Crystals that contain antimony: minimum direct gaps

For 15 crystals that contain antimony I give here the minimum direct gaps. The values come from my own calculations with PW91, run in GPAW. Before these calculations I relaxed the crystal structures with a different method, PBEsol. Of the quantities listed, only the mean atomic mass is not a calculated value, because it is given by the formula.

```json
[
  {"crystal": "Al4SbAsP2 (Pmm2)", "mean atomic mass (u)": 46, "minimum direct gap (eV)": 0.723},
  {"crystal": "AlGa2InSb4 (Pmm2)", "mean atomic mass (u)": 96, "minimum direct gap (eV)": 0.206},
  {"crystal": "AlGa4Sb5 (I-4)", "mean atomic mass (u)": 91, "minimum direct gap (eV)": 0.329},
  {"crystal": "Al3Sb2P (Cmc2_1)", "mean atomic mass (u)": 59, "minimum direct gap (eV)": 1.417},
  {"crystal": "AlGaInSb3 (Imm2)", "mean atomic mass (u)": 96, "minimum direct gap (eV)": 0.217},
  {"crystal": "Li2NbSbO6 (R3)", "mean atomic mass (u)": 32, "minimum direct gap (eV)": 3.098},
  {"crystal": "GaAlSb2 (R3m)", "mean atomic mass (u)": 85, "minimum direct gap (eV)": 0.326},
  {"crystal": "LiZn3SbO6 (R-3c)", "mean atomic mass (u)": 38, "minimum direct gap (eV)": 1.642},
  {"crystal": "Li2BiSbO6 (R3)", "mean atomic mass (u)": 44, "minimum direct gap (eV)": 1.984},
  {"crystal": "TaSbO5 (I4mm)", "mean atomic mass (u)": 55, "minimum direct gap (eV)": 2.026},
  {"crystal": "InAlSb2 (I-42d)", "mean atomic mass (u)": 96, "minimum direct gap (eV)": 0.562},
  {"crystal": "AlSbO4 (P3_221)", "mean atomic mass (u)": 35, "minimum direct gap (eV)": 2.777},
  {"crystal": "InAlSb2 (R3m)", "mean atomic mass (u)": 96, "minimum direct gap (eV)": 0.418},
  {"crystal": "Zn3AgSbO6 (R-3c)", "mean atomic mass (u)": 47, "minimum direct gap (eV)": 0.535},
  {"crystal": "Al4Sb3P (Pmm2)", "mean atomic mass (u)": 63, "minimum direct gap (eV)": 0.677}
]
```

On the whole, the mean atomic mass is lower where the minimum direct gap is larger. The tendency does not hold for InAlSb2 (I-42d) and GaAlSb2: with 0.562 eV the minimum direct gap of InAlSb2 (I-42d) is larger than the 0.326 eV of GaAlSb2, while the mean atomic mass of InAlSb2 (I-42d), 96 u, is higher than that of GaAlSb2, 85 u. The 6 crystals that contain oxygen have a mean minimum direct gap of 2.010 eV. The others average 0.542 eV.